**Computed effective electron mass, formation energy and band gap for a set of crystals that contain sulfur**

The table below lists the effective electron mass, formation energy and band gap of 7 crystals that contain sulfur, calculated with PBE in GPAW 26.7.0. The mean atomic mass is derived from the formula alone and is included for reference.

```
crystal        structure  electron mass (mₑ)  mean atomic mass (u)  formation energy (eV/atom)  band gap (eV)
Mg2Hg3Te4S            Cm                0.05                119.28                      -0.497          0.304
Mg2Cd3Te4S            Cm                0.12                 92.83                      -0.681          1.123
Ge6Sn3Te3SeS5       P31m                0.33                 78.55                      -0.220          0.441
HfSn3S8             R-3m                0.46                 65.92                      -0.640          0.726
Mg4Te2SeS             Pm                0.21                 57.93                      -1.067          1.565
LiScS2               R3m                1.87                 29.00                      -1.545          1.917
NaLiS2             P-6m2                0.50                 23.51                      -0.860          1.116
```

Of the crystals listed, LiScS2 has the largest band gap (1.917 eV) and Mg2Hg3Te4S the smallest (0.304 eV). There is a broad tendency for a larger band gap to go with a lower formation energy. Mg2Cd3Te4S and NaLiS2 go against this tendency. Mg2Cd3Te4S has the larger band gap (1.123 eV against 1.116 eV), yet its formation energy is higher (-0.681 eV/atom against -0.860 eV/atom).